## Table of minimum direct gaps for crystals that contain carbon

For 10 crystals that contain carbon I calculated the minimum direct gaps with HSE06, using VASP 6.6.1, and collected the results below. The geometries used here were relaxed with PBEsol first. The mean atomic mass is simply taken from each formula and isn't part of the calculated results.

| crystal | structure | mean atomic mass (u) | minimum direct gap (eV) |
|---|---|---|---|
| Al2CO | P-6m2 | 20.49 | 2.949 |
| ScZnAlC2 | P-4m2 | 32.27 | 1.464 |
| MgB2C2 | P-3m1 | 13.99 | 3.982 |
| VAlC2 | P6_3mc | 25.49 | 1.442 |
| Zn2C | antifluorite | 47.59 | 0.843 |
| NbGaC2 | P6_3mc | 46.66 | 1.170 |
| Li2As2C | I4/mmm | 35.15 | 1.153 |
| Be2C | antifluorite | 10.01 | 5.163 |
| ZrSi2C3 | P6_3mc | 30.57 | 1.312 |
| HfSiC2 | P6_3mc | 57.65 | 1.817 |

The largest minimum direct gap belongs to Be2C (5.163 eV), the smallest to Zn2C (0.843 eV). There is a rough inverse trend. A higher mean atomic mass usually comes with a smaller minimum direct gap. HfSiC2 and Li2As2C go against this. HfSiC2 has the higher mean atomic mass of the two (57.65 u against 35.15 u), yet its minimum direct gap is larger: 1.817 eV against 1.153 eV.